Calculations with PET-OMat-S in UPET supply the mean nearest-neighbour distance and transverse speed of sound of 11 crystals that contain tin, and these values make up the table below.

```json
[
  {"crystal": "InAgSn (Cm)", "mean nearest-neighbour distance (Å)": 3.10, "transverse speed of sound (km/s)": 0.90},
  {"crystal": "Cs4SnPb3I12 (Pm)", "mean nearest-neighbour distance (Å)": 3.35, "transverse speed of sound (km/s)": 0.95},
  {"crystal": "NiAgSn8 (C222)", "mean nearest-neighbour distance (Å)": 2.75, "transverse speed of sound (km/s)": 1.29},
  {"crystal": "CdSnAs2 (R-3m)", "mean nearest-neighbour distance (Å)": 2.86, "transverse speed of sound (km/s)": 1.74},
  {"crystal": "SnPb3Se4 (Cmmm)", "mean nearest-neighbour distance (Å)": 3.07, "transverse speed of sound (km/s)": 1.75},
  {"crystal": "MnCu2SnSe2S2 (Fmm2)", "mean nearest-neighbour distance (Å)": 2.38, "transverse speed of sound (km/s)": 2.10},
  {"crystal": "Si7Sn3C2 (Cm)", "mean nearest-neighbour distance (Å)": 2.16, "transverse speed of sound (km/s)": 2.39},
  {"crystal": "MnFeCoSn (F-43m)", "mean nearest-neighbour distance (Å)": 2.58, "transverse speed of sound (km/s)": 2.80},
  {"crystal": "Si4GeSn (Pmma)", "mean nearest-neighbour distance (Å)": 2.43, "transverse speed of sound (km/s)": 3.54},
  {"crystal": "Si7Sn (Pm)", "mean nearest-neighbour distance (Å)": 2.39, "transverse speed of sound (km/s)": 4.11},
  {"crystal": "SiSnC2 (I-42d)", "mean nearest-neighbour distance (Å)": 1.98, "transverse speed of sound (km/s)": 4.75}
]
```

In most cases, the crystals whose transverse speed of sound is higher are those whose mean nearest-neighbour distance is smaller. Consider, as a counterexample, SnPb3Se4 and NiAgSn8. The transverse speed of sound is 1.75 km/s for SnPb3Se4 and 1.29 km/s for NiAgSn8, whereas the mean nearest-neighbour distance is 3.07 Å and 2.75 Å, so the mean nearest-neighbour distance of SnPb3Se4 is larger despite its higher transverse speed of sound. The transverse speed of sound ranges from 0.90 km/s for InAgSn to 4.75 km/s for SiSnC2. Grouping the table, we obtain a mean transverse speed of sound of 3.70 km/s for the 4 crystals that contain silicon and of 1.65 km/s for all others.